Listed below are 10 crystals of space group P-6m2 with their density and minimum optical phonon frequency. These are calculated values, obtained with PET-OMat-S in UPET.

| crystal | density (g/cm³) | min. optical phonon at Γ (cm⁻¹) |
|---|---|---|
| RuMoN2 | 9.01 | −207.5 |
| TaRuN2 | 12.05 | −168.0 |
| InCd3As2P | 5.81 | −50.9 |
| CdNi2Cu2Ge | 8.86 | −42.8 |
| VCo2Pd2Ge | 9.26 | −31.1 |
| TiAgPt2 | 13.97 | 49.3 |
| ScCrInC | 6.05 | 54.1 |
| HfW5N6 | 15.62 | 60.3 |
| Zr5HfN6 | 8.23 | 69.0 |
| TiTa2CN2 | 11.53 | 106.8 |

Across these crystals, the density and the minimum optical phonon frequency vary without any clear relation to each other. RuMoN2 and CdNi2Cu2Ge have nearly the same density (9.01 g/cm³ and 8.86 g/cm³) but clearly different values of minimum optical phonon frequency (−207.5 cm⁻¹ and −42.8 cm⁻¹). The density ranges from 5.81 g/cm³ for InCd3As2P to 15.62 g/cm³ for HfW5N6. For the phonon frequencies in the table, a minus sign marks an imaginary frequency. A structure with such a frequency is not stable as it stands.